Crystals that contain aluminium, calculated c-axis Drude plasma energy, c-axis phonon-limited resistivity at 300 K and density

Calculated c-axis Drude plasma energy, c-axis phonon-limited resistivity at 300 K and density for 14 crystals that contain aluminium. Method PBEsol, program unnamed.

<table>
<tr><th>crystal</th><th>structure</th><th>c-axis Drude plasma energy (eV)</th><th>c-axis phonon-limited resistivity at 300 K (μΩ cm)</th><th>density (g/cm³)</th></tr>
<tr><td>Al4Ag</td><td>I4/m</td><td>10.29</td><td>5.66</td><td>4.378</td></tr>
<tr><td>Al3Ag</td><td>P-6m2</td><td>8.91</td><td>7.28</td><td>4.804</td></tr>
<tr><td>Al5Ag</td><td>P4/mmm</td><td>7.60</td><td>8.38</td><td>4.145</td></tr>
<tr><td>Al3Ni2Pt</td><td>P4/mmm</td><td>6.27</td><td>13.38</td><td>8.637</td></tr>
<tr><td>AlRu2Si</td><td>P4/mmm</td><td>6.26</td><td>7.39</td><td>8.438</td></tr>
<tr><td>Al2SbP</td><td>R-3m</td><td>6.03</td><td>20.01</td><td>4.454</td></tr>
<tr><td>Al3CoNi2</td><td>P-3m1</td><td>5.74</td><td>8.78</td><td>6.143</td></tr>
<tr><td>Al3NiPtRh</td><td>P4mm</td><td>5.38</td><td>13.12</td><td>9.264</td></tr>
<tr><td>MgAlSi</td><td>P4/nmm</td><td>5.21</td><td>19.17</td><td>2.462</td></tr>
<tr><td>Al3NiRu2</td><td>P4/mmm</td><td>4.39</td><td>16.48</td><td>7.418</td></tr>
<tr><td>Al3Pt2</td><td>P-3m1</td><td>4.27</td><td>9.38</td><td>9.856</td></tr>
<tr><td>SrAl2Ga2</td><td>P-3m1</td><td>4.22</td><td>36.75</td><td>3.976</td></tr>
<tr><td>TiAl2Pt</td><td>P4/mmm</td><td>4.01</td><td>20.03</td><td>8.193</td></tr>
<tr><td>Ti2AlN</td><td>R3m</td><td>2.82</td><td>33.55</td><td>4.408</td></tr>
</table>

Crystals with a higher c-axis phonon-limited resistivity at 300 K mostly have a lower c-axis Drude plasma energy. Counterexample: c-axis phonon-limited resistivity at 300 K of Al2SbP is higher than that of Al3Pt2 (20.01 μΩ cm, 9.38 μΩ cm), yet the c-axis Drude plasma energy of Al2SbP is higher (6.03 eV, 4.27 eV).